Calculations with LDA in GPAW 26.7.0 give the density of states near the Fermi level, mean nearest-neighbour distance and density of 7 crystals of space group P4/mmm. The table collects the results.

| crystal | DOS within 0.2 eV of the Fermi level (states/eV per atom) | mean nearest-neighbour distance (Å) | density (g/cm³) |
|---|---|---|---|
| Mg2SnPCl3 | 0.14 | 2.67 | 3.31 |
| NiW | 0.88 | 2.61 | 15.97 |
| TlPd5Se | 0.45 | 2.59 | 12.11 |
| AgSe3 | 0.42 | 2.57 | 6.90 |
| SrNbSO2 | 0.25 | 2.25 | 5.25 |
| HfGeN2 | 0.37 | 2.23 | 10.24 |
| TaNbC2 | 0.33 | 2.20 | 11.52 |

Crystals with a higher density of states near the Fermi level tend to have a higher density as well. The rule is not strict. Not every pair follows this. AgSe3 has a density of states near the Fermi level of 0.42 states/eV per atom, and TaNbC2 one of 0.33 states/eV per atom. The density of AgSe3 is lower, however, at 6.90 g/cm³ compared with 11.52 g/cm³. Of all entries, NiW has the highest density of states near the Fermi level (0.88 states/eV per atom). At the other end stands Mg2SnPCl3, with 0.14 states/eV per atom.